## Table of outward shift of the neighbours and maximum shift of a host atom for point defects in crystals that contain oxygen

The outward shift of the neighbours and maximum shift of a host atom reported here for 7 point defects in crystals that contain oxygen are calculated values. I obtained them with MACE-MPA-0+D3(BJ), as implemented in MACE, and list them in the table.

```
crystal    crystal structure                                               defect  mean outward shift of neighbours (Å)  max. shift of a host atom (Å)
K2TaNbO6              P4/mmm                          K vacancy, cell of 29 atoms                                 0.023                           0.10
LiMnRhO4                Imma                  Mn-on-Rh antisite, cell of 28 atoms                                −0.091                           0.11
LiAlO2                  R-3m                         Al vacancy, cell of 51 atoms                                 0.133                           0.14
Tl2O                       –                  Tl vacancy, sheet, cell of 35 atoms                                 0.245                           0.25
Sc2AlGaO6                 R3                         Al vacancy, cell of 39 atoms                                 0.223                           0.26
MgZn3O4                 Amm2  O vacancy (next to 2 Mg and 2 Zn), cell of 31 atoms                                −0.171                           0.27
Na4SiGeO6                 Cm           Na vacancy (site 2 of 4), cell of 23 atoms                                 0.168                           0.27
```

I see no systematic connection between the maximum shift of a host atom and the outward shift of the neighbours in these data.